**Computed elastic constant C11 and shear modulus of crystals of space group P6_3/mmc**

The table below lists 11 crystals of space group P6_3/mmc with their elastic constant C11 and shear modulus, all calculated with PET-OMat-S in UPET.

| crystal | C11 (GPa) | shear modulus (GPa) |
|---|---|---|
| RuWN2 | 506.03 | 79.6 |
| TaRuN2 | 496.08 | 167.0 |
| ScMoC2 | 433.52 | 141.1 |
| Pt5B4 | 325.83 | 36.9 |
| NiPdSi | 308.41 | 65.7 |
| InCoNi | 199.92 | 31.2 |
| MgSc2N | 161.26 | 35.8 |
| NaNbSe2 | 128.02 | 37.7 |
| Li3P | 99.23 | 35.0 |
| Y | 60.60 | 20.1 |
| Na2Pt | 53.14 | 10.7 |

The shear modulus and the elastic constant C11 mostly move together here. A crystal with a higher shear modulus usually also has a higher elastic constant C11. For NaNbSe2 against InCoNi it works the other way: the higher shear modulus belongs to NaNbSe2 (37.7 GPa against 31.2 GPa), but the elastic constant C11 of NaNbSe2 is lower (128.02 GPa against 199.92 GPa). For the elastic constant C11, the range runs from 53.14 GPa for Na2Pt up to 506.03 GPa for RuWN2. The mean elastic constant C11 is 387.79 GPa for the group of 3 crystals that contain nitrogen, against 201.08 GPa outside that group.